## Calculated formation energy and volume per atom of crystals that contain rhenium

The formation energy and volume per atom shown below were not measured but calculated, with PBE+rVV10L in VASP, for 7 crystals that contain rhenium.

| crystal | structure | formation energy (eV/atom) | volume per atom (Å³) |
|---|---|---|---|
| TaReMoP3 | P-6 | -0.630 | 14.7 |
| Ta2Re3 | R-3m | -0.183 | 16.0 |
| ReWS4 | P-6m2 | -0.601 | 18.1 |
| Re2SeS3 | P3m1 | -0.273 | 18.2 |
| ReSeS | P-3m1 | -0.225 | 18.8 |
| ReTeS | P6_3mc | -0.058 | 20.8 |
| ReWTe2Se2 | P3m1 | -0.092 | 22.8 |

Of all the crystals listed, ReTeS has the highest formation energy (-0.058 eV/atom) and TaReMoP3 the lowest (-0.630 eV/atom). As a rule of thumb for this table, a larger volume per atom mostly comes with a higher formation energy, even if not every pair of crystals follows it. Not every pair follows the trend, however. Re2SeS3 has a larger volume per atom than Ta2Re3, with 18.2 Å³ compared with 16.0 Å³, but its formation energy of -0.273 eV/atom is lower than the -0.183 eV/atom of Ta2Re3. The volume per atom of ReWS4 (18.1 Å³) is almost equal to that of Re2SeS3 (18.2 Å³), and yet their values of formation energy are clearly apart: -0.601 eV/atom for ReWS4 and -0.273 eV/atom for Re2SeS3.